### Computed mean nearest-neighbour distance, work function and net spin moment per atom for films with (110) faces that contain gold

The entries in the table are the mean nearest-neighbour distance, work function and net spin moment per atom of 9 films with (110) faces that contain gold, computed with PBEsol in VASP.

| crystal | crystal structure | film | mean nearest-neighbour distance (Å) | work function (eV) | net moment per atom (μB) |
|---|---|---|---|---|---|
| TiAg2Au(110) | P4/mmm | 7.1 Å | 2.770 | 4.56 | 0.30 |
| MnAu4(110) | I4/m | 13.6 Å | 2.765 | 4.99 | 0.85 |
| VAu4(110) | I4/m | 13.6 Å | 2.763 | 5.01 | 0.45 |
| Mn2AlAu(110) | Pmmm | 9.0 Å | 2.639 | 4.68 | 1.67 |
| Ni2AgAu(110) | – | 8 Å, Au at the surface | 2.568 | 5.25 | 0.19 |
| Ni2AuPt(110) | – | 8 Å, Au at the surface | 2.550 | 5.27 | 0.42 |
| NiAu2(110) | – | 9 Å, Ni at the surface | 2.508 | 4.79 | 0.19 |
| Fe2CoAu(110) | Pmmm | 8.5 Å | 2.457 | 5.01 | 1.79 |
| Ni4AuPt(110) | – | 8 Å, Au at the surface | 2.421 | 5.16 | 0.49 |

Knowing the mean nearest-neighbour distance of a crystal in this table tells us little about its net spin moment per atom.